In the following table I have gathered the net spin moment per atom and degree of spin polarisation near the Fermi level of 10 crystals that contain manganese, which were obtained from OFR2 calculations carried out in VASP 6.6.1. The column for mean atomic mass follows from the formula alone and is therefore not a calculated result.

| crystal | mean atomic mass (u) | net moment per atom (μB) | degree of spin polarisation (%) |
|---|---|---|---|
| MnCo2Pb (Heusler) | 95.0 | 1.3 | 46.04 |
| MnPd2Sn (Heusler) | 96.6 | 1.1 | 12.61 |
| MnCo2Sn (Heusler) | 72.9 | 1.3 | 74.43 |
| Mn2N (P-31m) | 41.3 | 1.4 | 11.89 |
| MnInCo2 (Heusler) | 71.9 | 1.1 | 13.25 |
| MnPt2Sn (Heusler) | 141.0 | 1.0 | 18.29 |
| MnNi (CsCl type) | 56.8 | 2.2 | 57.92 |
| MnAu2Sn (Heusler) | 141.9 | 1.1 | 38.09 |
| Mn3Si (Pm-3n) | 48.2 | 0.6 | 43.76 |
| MnAg2Sn (Heusler) | 97.3 | 1.1 | 30.76 |

Comparing the degree of spin polarisation near the Fermi level with the net spin moment per atom, no clear relation between the two can be seen for these crystals. Of all the crystals in the table, MnCo2Sn has the highest degree of spin polarisation near the Fermi level at 74.43 %, while Mn2N has the lowest degree of spin polarisation near the Fermi level at 11.89 %.